### Formation energy, volume per atom and density of states near the Fermi level of crystals of space group P4/mmm

For 17 crystals of space group P4/mmm the formation energy, volume per atom and density of states near the Fermi level were computed with PBE, using GPAW 26.7.0, and the results are listed below. Keep in mind that volumes from PBE tend to be slightly larger than measured, which makes the densities slightly too low.

| crystal | formation energy (eV/atom) | volume per atom (Å³) | DOS within 0.2 eV of the Fermi level (states/eV per atom) |
|---|---|---|---|
| NaInO | −0.9061 | 17.43 | 0.223 |
| InTlSeS | −0.3190 | 25.35 | 0.495 |
| NbVSiC | 0.0310 | 13.04 | 0.670 |
| NbRuN2 | −0.1608 | 10.36 | 0.532 |
| ZrTaSiC | −0.2308 | 15.13 | 0.397 |
| Ca2CuBiO4 | −1.5287 | 14.78 | 0.203 |
| CoNiSi4 | −0.4401 | 13.06 | 0.198 |
| ZnPt5As | −0.2997 | 16.08 | 0.461 |
| TaCo2Ir | −0.3881 | 13.16 | 0.816 |
| Al2FeRu | −0.4608 | 12.86 | 0.928 |
| AlCu2Rh | −0.4305 | 13.02 | 0.252 |
| ZnInAg6 | −0.0345 | 17.98 | 0.300 |
| Sc2ZnPb | −0.3389 | 21.53 | 0.698 |
| MnCrTe2 | 0.0075 | 23.44 | 0.511 |
| CdPbH4 | 0.4941 | 12.63 | 0.110 |
| HfWSi2 | −0.1715 | 15.98 | 0.624 |
| TiAl2Co | −0.4819 | 13.92 | 0.787 |

The formation energy does not say much about the volume per atom here. The two do not follow any clear pattern. The highest formation energy in the table belongs to CdPbH4 (0.4941 eV/atom), and the lowest to Ca2CuBiO4 (−1.5287 eV/atom).